**A table of surface energy and mean nearest-neighbour distance for films that contain tin**

Using UPET 0.3.1 at the PET-OMat-S level, the surface energy and mean nearest-neighbour distance were worked out for 16 films that contain tin, as the table shows.

\begin{tabular}{lrrrr}
\hline
crystal & crystal structure & film & surface energy (J/m²) & mean nearest-neighbour distance (Å) \\
\hline
SnO2(001) & P4\_2/mnm & 4.8 Å & 1.9 & 1.99 \\
Ni3Sn(100) & Pmmn & 6.3 Å & 1.4 & 2.56 \\
HfSnO4(010) & Cmmm & 13.6 Å & 1.1 & 2.04 \\
Cu3Sn(0001) & P6\_3/mmc & 4.3 Å & 1.0 & 2.61 \\
AgPd2Sn2(11-20) & P3m1 & 4.4 Å & 0.7 & 2.74 \\
Si3Ge2SnC2(11-20) & P3m1 & 7.3 Å & 0.7 & 2.03 \\
CuAgAuSn(11-20) & P3m1 & 8.4 Å & 0.7 & 2.63 \\
AuSn(10-10) & NiAs type & 15.0 Å & 0.5 & 2.82 \\
GaSn2Pb2(100) & P2/c & 18.3 Å & 0.3 & 2.95 \\
Si3Sn2Pb3(11-20) & P3m1 & 4.4 Å & 0.3 & 2.63 \\
Cu2SnTe3(010) & Imm2 & 12.9 Å & 0.3 & 2.59 \\
InAgSn(010) & Cm & 8.5 Å & 0.2 & 2.91 \\
Ge2SnTe3(010) & Cm & 8.6 Å & 0.2 & 2.86 \\
BaSnS2(010) & P2\_1/c & 12.1 Å & 0.2 & 2.73 \\
SnSe(001) & rock salt & 15.0 Å & 0.1 & 2.89 \\
CdSnTe3(11-20) & R3m & 8.8 Å & 0.0 & 2.87 \\
\hline
\end{tabular}

The mean nearest-neighbour distance ranged from 1.99 Å for SnO2(001) to 2.95 Å for GaSn2Pb2(100). Where the surface energy was higher, the mean nearest-neighbour distance was usually smaller. One exception was AgPd2Sn2(11-20) compared with Cu2SnTe3(010). Its surface energy was higher, at 0.7 J/m² versus 0.3 J/m², but its mean nearest-neighbour distance, at 2.74 Å, was larger than the 2.59 Å of Cu2SnTe3(010).